Table of elastic constant C13, electron mean free path at 300 K and Drude plasma energy for crystals of space group P4mm that contain ruthenium

For 7 crystals of space group P4mm that contain ruthenium, the elastic constant C13, electron mean free path at 300 K and Drude plasma energy were calculated with PBEsol, using the unnamed plane-wave code, and are collected in the following table.

```
crystal	C13 (GPa)	electron mean free path at 300 K (nm)	Drude plasma energy (eV)
Al3NiRhRu	128.9	24.9	4.4
Al3NiIrRu	138.1	24.3	4.6
Al3NiPtRu	131.7	17.7	5.2
TiAlNiRu	124.4	15.5	3.6
CuAgIrRu	164.2	13.5	5.0
CuPtIrRu	202.1	12.0	5.9
TiNbPtRu	189.6	10.8	3.9
```

The elastic constant C13 ranges from 124.4 GPa for TiAlNiRu to 202.1 GPa for CuPtIrRu. Where the electron mean free path at 300 K is longer, the elastic constant C13 is mostly lower. This does not hold for Al3NiIrRu and TiAlNiRu. The electron mean free path at 300 K of Al3NiIrRu is longer (24.3 nm against 15.5 nm), but its elastic constant C13 is higher, at 138.1 GPa against 124.4 GPa. A mean elastic constant C13 of 130.8 GPa is found for the 4 crystals that contain nickel, compared with 185.3 GPa for the rest.